Computed formation energy and band gap of crystals that contain sodium

Below are PBEsol values of formation energy and band gap for 10 crystals that contain sodium, obtained with Quantum ESPRESSO 7.5. The mean atomic mass requires no calculation beyond the formula.

| crystal | formation energy (eV/atom) | mean atomic mass (u) | band gap (eV) |
|---|---|---|---|
| Na3Ga2Tl3N6 (P-6) | 0.4202 | 64.7 | 0.0 |
| NaLiGe2 (Imm2) | 0.0992 | 43.8 | 0.0 |
| Na2Mg2CO (R3m) | −0.1929 | 20.4 | 0.0 |
| Na4ZnCdFe2As4 (I-42m) | −0.1958 | 56.8 | 0.0 |
| Na3PSe2S2 (P2_1) | −0.8221 | 40.3 | 1.4 |
| NaLiZnS2 (I-4m2) | −1.0376 | 31.9 | 2.0 |
| Na3LiBr4 (Pm-3m) | −1.6599 | 49.4 | 4.2 |
| NaAuF4 (I4/mcm) | −1.7637 | 49.3 | 2.1 |
| Na3Ca2Cl7 (I4/mmm) | −2.0162 | 33.1 | 3.6 |
| NaLiB2F8 (Amm2) | −2.9482 | 17.0 | 8.1 |

Where the band gap is larger, the formation energy is usually lower. An exception is Na3LiBr4: its band gap is larger than that of NaAuF4 (4.2 eV against 2.1 eV), yet its formation energy is higher (−1.6599 eV/atom against −1.7637 eV/atom). Extremes of formation energy: Na3Ga2Tl3N6 at 0.4202 eV/atom and NaLiB2F8 at −2.9482 eV/atom.